# Lattice parameter c, volume per atom and minimum optical phonon frequency for a set of crystals of space group Ccce

UPET 0.3.1 was used to compute the lattice parameter c, volume per atom and minimum optical phonon frequency of 6 crystals of space group Ccce with PET-OMAD-S. The table collects the results.

```
crystal  c (Å)  volume per atom (Å³)  min. optical phonon at Γ (cm⁻¹)
AuBi4     6.74                28.900                            19.76
PtPb4     6.67                27.164                            27.34
In4Au     6.39                24.085                            24.21
In4Cu     6.16                22.531                            27.39
La2WO6    5.87                15.554                            33.67
ZnAl4     5.59                17.484                            32.27
```

Crystals with a larger volume per atom mostly have a lower minimum optical phonon frequency. The rule is not strict, though. PtPb4 and In4Au go against the trend. The volume per atom is 27.164 Å³ for PtPb4 and 24.085 Å³ for In4Au. But the minimum optical phonon frequency is 27.34 cm⁻¹ for PtPb4 and 24.21 cm⁻¹ for In4Au, so it is higher for PtPb4. The volume per atom ranges from 15.554 Å³ for La2WO6 up to 28.900 Å³ for AuBi4.